# Results for crystals that contain fluorine: formation energy, electronic permittivity and effective hole mass

The formation energy, electronic permittivity and effective hole mass of 11 crystals that contain fluorine were obtained from r2SCAN calculations performed with the unnamed plane-wave code and are collected in the table.

```json
[
  {"crystal": "ThNa2F6", "structure": "P-62m", "formation energy (eV/atom)": -3.836, "electronic relative permittivity": 2.292, "hole mass (mₑ)": 2.5},
  {"crystal": "Ca2Cl3F", "structure": "Pmn2_1", "formation energy (eV/atom)": -3.051, "electronic relative permittivity": 2.910, "hole mass (mₑ)": 2.5},
  {"crystal": "Sr2CaMgF8", "structure": "I4/mmm", "formation energy (eV/atom)": -4.033, "electronic relative permittivity": 2.172, "hole mass (mₑ)": 2.3},
  {"crystal": "Cs3RbF4", "structure": "Pm-3m", "formation energy (eV/atom)": -2.851, "electronic relative permittivity": 2.219, "hole mass (mₑ)": 1.9},
  {"crystal": "La2HSeSF", "structure": "P-6m2", "formation energy (eV/atom)": -2.600, "electronic relative permittivity": 6.192, "hole mass (mₑ)": 1.8},
  {"crystal": "Tl2SiF6", "structure": "Fm-3m", "formation energy (eV/atom)": -2.871, "electronic relative permittivity": 2.541, "hole mass (mₑ)": 1.2},
  {"crystal": "La2HS2F", "structure": "P-6m2", "formation energy (eV/atom)": -2.650, "electronic relative permittivity": 5.901, "hole mass (mₑ)": 1.0},
  {"crystal": "La2HSe2F", "structure": "P-6m2", "formation energy (eV/atom)": -2.552, "electronic relative permittivity": 6.463, "hole mass (mₑ)": 1.0},
  {"crystal": "Cd2HF3", "structure": "Pn-3m", "formation energy (eV/atom)": -1.746, "electronic relative permittivity": 3.314, "hole mass (mₑ)": 0.8},
  {"crystal": "Cd4H5F3", "structure": "P-43m", "formation energy (eV/atom)": -0.629, "electronic relative permittivity": 5.311, "hole mass (mₑ)": 0.5},
  {"crystal": "Cd2H3F", "structure": "Pn-3m", "formation energy (eV/atom)": -0.251, "electronic relative permittivity": 6.227, "hole mass (mₑ)": 0.4}
]
```

- The mean effective hole mass is 0.6 mₑ for the 3 crystals that contain cadmium and 1.8 mₑ for those that do not.
- A tendency is observed for the effective hole mass to be smaller where the formation energy is higher.
- Ca2Cl3F goes against this: its formation energy is higher than that of Sr2CaMgF8 (-3.051 eV/atom against -4.033 eV/atom), yet its effective hole mass is larger (2.5 mₑ against 2.3 mₑ).